The table gives calculated formation energy and net spin moment per atom for 14 crystals of four elements. The calculations were done in VASP 6.6.1 at the PBEsol level.

```
crystal,structure,formation energy (eV/atom),net moment per atom (μB)
CrCdSeS,R3m,-0.3924,0.00
AlFe2SbO6,R3,-1.6638,0.00
Zr2HfVS8,Amm2,-1.2692,0.08
HfTiTa2O8,C222,-3.0105,0.11
CoNiCu4Ag2,P4/nmm,0.2099,0.16
La2AlFeO6,R-3m,-2.9511,0.30
CsRbMnH6,F-43m,-0.1123,0.33
Cs2NaFeF6,Fm-3m,-2.6211,0.50
ErCoAgB2,I-4m2,-0.0678,0.53
Li2Cr3TeO8,R-3m,-1.8515,0.57
Nd2Fe3Ru3Si4,P2/m,-0.5714,0.78
CrFeCo3Cu3,P-4m2,0.1889,0.81
Fe2Co2NiPt3,I4mm,-0.0558,1.29
GdFePO,P4/nmm,-2.0661,1.74
```

Knowing the net spin moment per atom of a crystal in this table does not tell us much about its formation energy.